For 7 crystals of space group P3m1, we calculated the volume per atom and density with SevenNet-l3i5, using SevenNet 0.13.0. The results are collected in the table below. Only the mean atomic mass is not a computed quantity here, as it is determined by the formula.

```
crystal,volume per atom (Å³),mean atomic mass (u),density (g/cm³)
NiPt4Si5,15.857,97.94,10.257
MgBeSe2,22.138,47.81,3.587
Ta2CrWP4,14.898,90.20,10.054
AlCo2Ag2As,15.558,72.58,7.747
Si3Ge,21.218,39.22,3.070
Si3Ge4Sn2C,22.305,62.42,4.647
GaAlP2,20.848,39.66,3.159
```

Sorted by mean atomic mass, the crystals appear in exactly the same order as when sorted by density, without exception. Among these crystals, NiPt4Si5 has the highest density, 10.257 g/cm³, and Si3Ge the lowest, 3.070 g/cm³.